**Calculated minimum optical phonon frequency, elastic constant C12 and formation energy for crystals of space group P6_3mc**

The values in this table were calculated, not taken from elsewhere: minimum optical phonon frequency, elastic constant C12 and formation energy for 16 crystals of space group P6_3mc, from SevenNet-l3i5 runs in SevenNet. I took the mean atomic mass directly from the formula, as it did not come out of the calculations.

| crystal | min. optical phonon at Γ (cm⁻¹) | C12 (GPa) | mean atomic mass (u) | formation energy (eV/atom) |
|---|---|---|---|---|
| Mg3Te2Se | 24.67 | 29.2 | 67.8 | −0.988 |
| Zn3Te2Se | 25.36 | 38.7 | 88.4 | −0.530 |
| MgZnSe2 | 34.93 | 38.8 | 61.9 | −0.967 |
| Hg2SeS | 19.02 | 39.5 | 128.1 | −0.168 |
| LaAuPb | 48.27 | 72.7 | 181.0 | −0.717 |
| ScCdGe | 86.03 | 81.3 | 76.7 | −0.383 |
| MgCd4O5 | 20.21 | 82.5 | 55.4 | −1.301 |
| TiSiO4 | 16.19 | 92.5 | 23.3 | −2.906 |
| ZrSiC2 | 51.54 | 107.3 | 35.8 | 0.078 |
| TiSiC2 | 87.63 | 108.4 | 25.0 | −0.132 |
| SiSnC2 | 78.88 | 113.3 | 42.7 | 0.413 |
| ZnO | 65.74 | 118.5 | 40.7 | −1.437 |
| VSiC2 | 92.30 | 169.3 | 25.8 | 0.017 |
| MoSiC2 | 52.93 | 202.0 | 37.0 | 0.198 |
| NbGaC2 | 95.65 | 220.1 | 46.7 | 0.290 |
| TaGaC2 | 69.81 | 234.7 | 68.7 | 0.210 |

The lowest elastic constant C12 belonged to Mg3Te2Se (29.2 GPa) and the highest elastic constant C12 to TaGaC2 (234.7 GPa). Crystals with a higher elastic constant C12 mostly had a higher minimum optical phonon frequency as well.

This did not hold for TiSiO4 compared with MgZnSe2. With a higher elastic constant C12 of 92.5 GPa against 38.8 GPa, TiSiO4 still had a lower minimum optical phonon frequency, 16.19 cm⁻¹ against 34.93 cm⁻¹. Similar elastic constant C12 did not mean similar minimum optical phonon frequency here: ScCdGe and MgCd4O5 had 81.3 GPa and 82.5 GPa, but 86.03 cm⁻¹ and 20.21 cm⁻¹.